# Table of transverse speed of sound and lattice parameter b for crystals of space group Pm that contain boron

Here 8 crystals of space group Pm that contain boron are listed with transverse speed of sound and lattice parameter b. These values were calculated in SevenNet 0.13.0 with SevenNet-0.

```
crystal    transverse speed of sound (km/s)   b (Å)
InBSbAs                                1.27  3.5364
GaIn2BAs4                              1.89  3.8817
Al3BAs2P2                              3.26  3.7461
B6Sb2AsP3                              3.26  3.4092
Mn3CoB4                                3.30  2.9589
Fe3NiB4                                3.43  3.0030
MnCo3B4                                3.54  3.0367
Al5B3N8                                5.67  2.9286
```

The transverse speed of sound is highest for Al5B3N8 (5.67 km/s). It is lowest for InBSbAs (1.27 km/s). Where the transverse speed of sound is higher, the lattice parameter b is usually smaller. Compare MnCo3B4 with Mn3CoB4. The transverse speed of sound of MnCo3B4 is higher: 3.54 km/s against 3.30 km/s. The lattice parameter b of MnCo3B4 is larger: 3.0367 Å against 2.9589 Å. Crystals that contain arsenic number 4. Their transverse speed of sound averages 2.42 km/s. The rest average 3.98 km/s.